We calculated the Debye temperature, density and elastic constant C44 of 10 crystals of three elements. The method was PET-MAD-S 1.6, and the runs were done in UPET 0.3.1.

\begin{tabular}{lrrr}
\hline
crystal & elastic Debye temperature (K) & density (g/cm³) & C44 (GPa) \\
\hline
TaNbSe8 (P422) & 270 & 6.5 & 27 \\
AlGa3Sb4 (P-4m2) & 249 & 5.2 & 36 \\
Zr3Hf2N5 (R-3m) & 531 & 9.7 & 171 \\
Sc4CN3 (Pm-3m) & 862 & 4.2 & 154 \\
Al2SbAs (P4/mmm) & 317 & 4.9 & 23 \\
CsHgCl3 (cubic perovskite) & 181 & 4.8 & 13 \\
HfSiC2 (R3m) & 414 & 7.3 & 32 \\
NbVN2 (P3m1) & 372 & 6.0 & 26 \\
Sc4GaN5 (R-3m) & 790 & 4.9 & 121 \\
In6PN5 (P3m1) & 340 & 6.4 & 39 \\
\hline
\end{tabular}

In the table, Zr3Hf2N5 has the highest elastic constant C44. That value is 171 GPa. At the other end sits CsHgCl3, with 13 GPa. Put the Debye temperature next to the elastic constant C44. Where the Debye temperature is higher, the elastic constant C44 is mostly higher as well. Compare NbVN2 with AlGa3Sb4. The Debye temperature is 372 K for NbVN2 and 249 K for AlGa3Sb4. The elastic constant C44 is 26 GPa for NbVN2 and 36 GPa for AlGa3Sb4. So here the trend breaks, since the elastic constant C44 of NbVN2 is lower. Now split the table. 5 crystals contain nitrogen. Their mean elastic constant C44 is 102 GPa. The others average 26 GPa.